Point defects in crystals that contain chlorine: calculated gap between filled and empty levels and maximum atomic spin moment

The table lists the gap between filled and empty levels and maximum atomic spin moment of 7 point defects in crystals that contain chlorine, which we calculate with LDA in SIESTA. Before these calculations, PBE+D3(BJ) relaxes all crystal structures.

| crystal | crystal structure | defect | gap between filled and empty levels (eV) | max. spin moment of an atom (μB) |
|---|---|---|---|---|
| HfNCl | R-3m | 12.5% O, +1.6% biaxial strain in the (0001) plane | 0.000 | 0.330 |
| CaMgCl4 | C2/m | O-doped, cell of 36 atoms | 0.577 | 0.689 |
| ZrHfN2Cl2 | R3m | Zr interstitial, cell of 25 atoms | 0.000 | 1.216 |
| MgCl2 | CdI2 type | Ag-doped, cell of 27 atoms | 0.000 | 0.319 |
| HfCl4 | P2/c | Se-doped, cell of 30 atoms | 0.538 | 0.722 |
| Mg3Cl5F | P3m1 | Cl interstitial, cell of 37 atoms | 0.586 | 0.488 |
| HfTiCl8 | P2 | Nb-doped, cell of 40 atoms | 0.000 | 0.631 |

For these crystals, the gap between filled and empty levels tells us little about the maximum atomic spin moment: the two show no clear relation. Ag-doped MgCl2 gives the smallest maximum atomic spin moment we find in this table, 0.319 μB, while the Zr interstitial in ZrHfN2Cl2 gives the largest maximum atomic spin moment, 1.216 μB.